Maximum atomic spin moment and degree of spin polarisation near the Fermi level computed for crystals of three elements

Calculations with PBEsol in FLEUR gave the maximum atomic spin moment and degree of spin polarisation near the Fermi level of the 13 crystals of three elements listed here. The geometries used here came from an earlier relaxation with LDA.

| crystal | max. spin moment of an atom (μB) | degree of spin polarisation (%) |
|---|---|---|
| MnAl2Ni (P4/mmm) | 1.99 | 28.1 |
| FeHO2 (Cmcm) | 0.92 | 97.9 |
| DyNiSb (half-Heusler) | 4.83 | 98.8 |
| MnZnTe2 (Pnnm) | 3.10 | 36.1 |
| Fe2CoNi (Pmmm) | 2.00 | 28.5 |
| Fe3Ni4Pt (I4/mmm) | 2.85 | 50.0 |
| MnZn2Ni (P4/mmm) | 2.61 | 36.4 |
| FeNi2Pt (Pmmm) | 2.79 | 51.4 |
| FeHSe2 (Pnnm) | 0.64 | 10.2 |
| TiClF (P6_3/mmc) | 0.58 | 61.8 |
| MnCrGa2 (Heusler) | 2.07 | 55.2 |
| VFeO4 (Cmmm) | 1.35 | 67.3 |
| Fe2CoNi (P4/mmm) | 2.00 | 36.7 |

Sorting the crystals by maximum atomic spin moment left their values of degree of spin polarisation near the Fermi level without any clear pattern.